Below you will find 10 crystals of space group P-3m1, together with their elastic constant C33, mean nearest-neighbour distance and bulk modulus. These numbers were calculated using MACE and MACE-MPA-0.

```
crystal     C33 (GPa)  mean nearest-neighbour distance (Å)  bulk modulus (GPa)
VWC2            792.6                                2.150               430.9
Sc2AlN3         471.2                                2.173               213.9
HfCrN2          385.7                                2.183               146.4
Nb8Al2C3N3      335.7                                2.278               226.7
HfAl2CdO6       298.8                                1.915               162.7
Cr2PdRuP4       278.6                                2.327               172.2
Au2PdSn3        136.7                                2.803                79.3
Y3C2I           120.7                                2.625                78.4
Ga4In2Au3        82.0                                2.704                60.8
Na2AgI3          28.0                                3.176                19.6
```

Of the crystals in the table, VWC2 has the highest elastic constant C33, at 792.6 GPa, and Na2AgI3 has the lowest, at 28.0 GPa. As a rule, crystals with a higher elastic constant C33 also have a higher bulk modulus, though there are exceptions. Compare HfCrN2 with Cr2PdRuP4. Although HfCrN2 has the higher elastic constant C33 of the two (385.7 GPa and 278.6 GPa), its bulk modulus of 146.4 GPa is lower than the 172.2 GPa of Cr2PdRuP4.

Bear in mind that these calculations cannot show whether every one of these crystals can be made. Some of them exist only on paper.